Computed change in volume per atom and distance to the site's neighbours for point defects in crystals that contain sulfur

Listed below are 7 point defects in crystals that contain sulfur together with their change in volume per atom and distance to the site's neighbours. These quantities were computed at the SCAN level, and GPAW was used for all calculations.

| crystal | crystal structure | defect | change in volume (%) | mean distance to neighbours (Å) |
|---|---|---|---|---|
| PbS | rock salt | 25% In | −3.07 | 2.9451 |
| Ni3Pb2S2 | R-3m | 25% P | −1.41 | 2.1681 |
| AlAgS2 | P3m1 | 25% Ge | 1.77 | 2.5118 |
| Zn2SeS | P-4m2 | 25% Al, +0.5% biaxial strain in the (001) plane | 2.23 | 2.3641 |
| Li2S | antifluorite | Cd-doped, cell of 48 atoms | 2.78 | 2.7146 |
| Zn2TeS | P3m1 | 25% Al | 2.79 | 2.6783 |
| YS | rock salt | 25% Se | 3.46 | 2.7896 |

No consistent trend linking the change in volume per atom to the distance to the site's neighbours can be identified from the values listed. Among the crystals considered, YS with 25% Se has the largest change in volume per atom, at 3.46 %, while the smallest change in volume per atom, −3.07 %, is obtained for PbS with 25% In.